## Crystals that contain magnesium: band gap, formation energy and volume per atom

The table lists band gap, formation energy and volume per atom for 8 crystals that contain magnesium, all calculated with PBE in VASP.

```
crystal              band gap (eV)  formation energy (eV/atom)  volume per atom (Å³)
Mg3B5C (Amm2)                 0.00                      -0.119                  9.21
LiMg2In2Ni3 (P-4m2)           0.00                      -0.225                 15.38
MgZn2 (C2/c)                  0.00                      -0.047                 17.00
Mg2Zn (R32)                   0.00                      -0.009                 19.80
MgSn3S4 (R-3m)                0.00                      -0.612                 23.36
MgSnPb4Se2S4 (Pm)             0.19                      -0.627                 26.29
Mg5Te3Se2 (Cm)                1.98                      -1.015                 31.20
MgZnI4 (I4_1/amd)             0.00                      -0.385                 34.98
```

Set side by side, formation energy and band gap mostly run against each other, a higher formation energy going with a smaller band gap. The highest formation energy in the table belongs to Mg2Zn (-0.009 eV/atom), the lowest formation energy to Mg5Te3Se2 (-1.015 eV/atom).